The table holds calculated electronic permittivity and shear modulus for 12 crystals that contain caesium. All runs used PBEsol in the unnamed code.

\begin{tabular}{lrrr}
\hline
crystal & structure & electronic relative permittivity & shear modulus (GPa) \\
\hline
Cs4GeSnCl12 & R-3m & 2.98 & 6.1 \\
Cs3KF4 & Pm-3m & 2.33 & 11.6 \\
Cs2LiGaHF5 & Cm & 2.42 & 10.2 \\
Cs2LiGaH6 & P-3m1 & 4.01 & 14.7 \\
CsRbSnCl6 & F-43m & 2.97 & 6.4 \\
Cs3NbO8 & I-42m & 3.04 & 11.6 \\
CsRbPb2I6 & Pmn2\_1 & 5.06 & 6.3 \\
CsSb4F13 & I-4 & 2.78 & 8.0 \\
CsSnCl3 & Pnma & 3.79 & 7.8 \\
CsKTl2O2 & P-1 & 5.15 & 10.7 \\
Cs2TiBr3Cl3 & R3m & 3.69 & 6.0 \\
CsAg2ICl2 & P2\_1/m & 3.69 & 4.0 \\
\hline
\end{tabular}

There is no evident trend connecting the shear modulus with the electronic permittivity in these data. The 3 crystals that contain fluorine have a mean electronic permittivity of 2.51. The others average 3.82.

These calculations do not show whether every one of these crystals can be made, and some exist only on paper.